For 12 crystals that contain silicon, the density and formation energy were computed with r2SCAN+rVV10+SOC. The program used was the unnamed code. The table summarises the results.

| crystal | structure | density (g/cm³) | formation energy (eV/atom) |
|---|---|---|---|
| PdSi | Pnma | 7.630 | −0.519 |
| PdPtSi2 | Pmn2_1 | 10.050 | −0.601 |
| TiSi8SnC10 | R3m | 3.824 | −0.134 |
| Si2Sn3C3 | P3m1 | 5.447 | 0.580 |
| MoSiC2 | P6_3mc | 5.313 | 0.230 |
| CaSiF6 | Fm-3m | 2.509 | −3.788 |
| PtSi | Pnma | 12.427 | −0.657 |
| Si2Ge3Sn3 | P3m1 | 5.007 | 0.094 |
| MgBeSi2As4 | I-4 | 3.849 | −0.305 |
| NbSiC2 | P6_3mc | 4.914 | 0.036 |
| SiH9C3Cl | P2_1/m | 1.196 | −0.383 |
| WSiC2 | P6_3mc | 8.470 | 0.263 |

The density ranges from 1.196 g/cm³ for SiH9C3Cl to 12.427 g/cm³ for PtSi. If we compare formation energy and density, no consistent pattern emerges in this set.